The following entries cover 7 crystals that contain arsenic. Their maximum zone-centre phonon frequency without LO shift, density and minimum optical phonon frequency are calculated values, obtained with PET-OMAD-S in UPET 0.3.1.

| crystal | max. phonon at Γ, no LO shift (cm⁻¹) | density (g/cm³) | min. optical phonon at Γ (cm⁻¹) |
|---|---|---|---|
| LuAsO4 (I4_1/amd) | 831.83 | 6.7 | 96.06 |
| ScAl2Ga4AsN8 (I-4m2) | 684.30 | 4.9 | 79.43 |
| Al4AsP3 (P-43m) | 419.84 | 2.7 | 107.33 |
| CuAgAs2S2 (Pmn2_1) | 376.14 | 5.1 | 17.77 |
| MgZn5As4 (P-42m) | 284.53 | 5.3 | −58.18 |
| Ga5InSbAs5 (P3m1) | 259.26 | 5.4 | 28.17 |
| ZnCdAsCl (P-6m2) | 241.13 | 4.9 | −34.74 |

As a rule, though not without exceptions, the crystals whose maximum zone-centre phonon frequency without LO shift is higher also have the higher minimum optical phonon frequency. One exception is LuAsO4: its maximum zone-centre phonon frequency without LO shift of 831.83 cm⁻¹ is higher than the 419.84 cm⁻¹ of Al4AsP3, but its minimum optical phonon frequency, 96.06 cm⁻¹, is lower than that of Al4AsP3, 107.33 cm⁻¹. At one end of the range stands LuAsO4, with a maximum zone-centre phonon frequency without LO shift of 831.83 cm⁻¹. At the other stands ZnCdAsCl, with 241.13 cm⁻¹. Where the table gives a phonon frequency with a minus sign, the frequency is imaginary, and the structure cannot be regarded as stable in this form.